## Computed formation energy and maximum atomic spin moment for crystals of space group Immm

For 13 crystals of space group Immm, the formation energy and maximum atomic spin moment given below were calculated at the PBE level using VASP. The mean atomic mass column follows from the formulas and is not an outcome of the calculations.

| crystal | formation energy (eV/atom) | max. spin moment of an atom (μB) | mean atomic mass (u) |
|---|---|---|---|
| Sc3NiB4 | −0.287 | 0.0 | 30 |
| NaAlFe3Si | 0.024 | 2.2 | 41 |
| HfAl6Fe6 | −0.385 | 1.8 | 52 |
| Mn2Ni5 | −0.023 | 3.4 | 58 |
| YMn6Ga6 | −0.205 | 2.1 | 64 |
| LuCr2Fe10 | −0.014 | 2.4 | 64 |
| HfCr6Ga6 | −0.102 | 0.0 | 70 |
| Ba3Ni4P4 | −0.648 | 0.0 | 70 |
| V3Cu4Sn4 | 0.259 | 2.1 | 80 |
| Y6InCo2 | −0.280 | 0.0 | 85 |
| Hf3Fe4Ge4 | −0.453 | 1.5 | 95 |
| Ba3Mn4InHg6 | −0.013 | 3.8 | 139 |
| NaCr4Bi12 | 0.181 | 3.1 | 161 |

In general, the maximum atomic spin moment is larger where the formation energy is higher, although the trend is not strict. The tendency does not hold for V3Cu4Sn4 compared with Mn2Ni5. Although the formation energy of V3Cu4Sn4 is higher, 0.259 eV/atom as opposed to −0.023 eV/atom, its maximum atomic spin moment of 2.1 μB is smaller than the 3.4 μB of Mn2Ni5.